Mean nearest-neighbour distance and density of crystals of space group P6_3/m

We calculated mean nearest-neighbour distance and density for 6 crystals of space group P6_3/m. All values come from r2SCAN calculations carried out in VASP.

\begin{tabular}{lrr}
\hline
crystal & mean nearest-neighbour distance (Å) & density (g/cm³) \\
\hline
LaCl3 & 2.9533 & 3.792 \\
Sr3CrN3 & 2.1308 & 4.317 \\
Si3As4 & 2.3688 & 3.676 \\
InMo3Te3 & 2.8557 & 7.097 \\
Sn3N4 & 2.0322 & 5.859 \\
Si3As3N & 2.0106 & 3.776 \\
\hline
\end{tabular}

Sorting the crystals by density does not bring any clear order into their mean nearest-neighbour distances. LaCl3 and Si3As3N have nearly the same density (3.792 g/cm³ and 3.776 g/cm³), yet their mean nearest-neighbour distances differ clearly: 2.9533 Å and 2.0106 Å.